# A table of Debye temperature, Young's modulus and longitudinal speed of sound for crystals that contain iodine

For 17 crystals that contain iodine, the Debye temperature, Young's modulus and longitudinal speed of sound were calculated with MACE-MPA-0, using MACE 0.3.16. The results are gathered in the table below.

```
crystal	elastic Debye temperature (K)	Young's modulus (GPa)	longitudinal speed of sound (km/s)
Th2AsIO2 (P4mm)	279	127.20	4.252
La10Sn6ICl (P-31m)	208	65.29	3.488
LiPb2IO6 (Fm-3m)	237	61.75	3.782
Ca4SeCI2 (C2/m)	267	56.05	4.174
KTiPI (R3m)	241	45.79	4.030
MgScSe2I (I-4m2)	195	34.50	3.748
MgZnPI (Pmm2)	202	32.54	3.660
SrHgPI (Pmm2)	155	30.88	2.721
CsGeI2Br (P4/mmm)	156	28.97	2.858
Ba2I2O (Ibam)	145	26.89	2.762
Cs2AuAsI6 (P4/mmm)	123	21.51	2.324
Na2AgI3 (P-3m1)	136	20.26	2.567
Cd2AsI (R-3m)	109	17.34	2.702
CsCaI3 (Cmcm)	119	16.91	2.352
Ag2ICl (R-3m)	111	16.35	2.647
ThPbI2Br4 (Cc)	101	14.25	1.922
CsRbICl (P4mm)	101	10.17	1.994
```

There is a tendency in the table for the Debye temperature to be higher where the Young's modulus is higher. An exception is La10Sn6ICl. Its Young's modulus (65.29 GPa) is higher than that of Ca4SeCI2 (56.05 GPa), while its Debye temperature (208 K) is lower than that of Ca4SeCI2 (267 K). If we take the 3 crystals that contain oxygen, their mean Young's modulus is 71.95 GPa. For the remaining crystals it is 29.34 GPa.